## A table of density, minimum direct gap and mean nearest-neighbour distance for crystals that contain bismuth

The table lists density, minimum direct gap and mean nearest-neighbour distance for 9 crystals that contain bismuth. All values were obtained from PBE calculations in VASP 6.6.1.

| crystal | density (g/cm³) | minimum direct gap (eV) | mean nearest-neighbour distance (Å) |
|---|---|---|---|
| BiNO4 (I4_1/amd) | 6.3 | 2.6 | 1.56 |
| Na2Sr6BiSbO12 (R-3) | 5.4 | 2.2 | 2.23 |
| LiTi2BiO6 (Pmm2) | 4.9 | 3.1 | 1.92 |
| AlBiO3 (C2/m) | 7.3 | 1.5 | 1.98 |
| LaBi2BrO4 (P4/mmm) | 7.6 | 1.7 | 2.47 |
| Li3Bi (Fm-3m) | 5.0 | 1.0 | 2.91 |
| In3BiO6 (R3) | 7.6 | 2.3 | 2.19 |
| Ca3Zn6BiAs3P2 (P31m) | 5.1 | 0.3 | 2.60 |
| ScBi3O6 (R3) | 8.1 | 2.4 | 2.21 |

The data show a tendency for minimum direct gap to be smaller where mean nearest-neighbour distance is larger. Compared with AlBiO3, Na2Sr6BiSbO12 has a larger mean nearest-neighbour distance (2.23 Å versus 1.98 Å) and yet a larger minimum direct gap (2.2 eV versus 1.5 eV).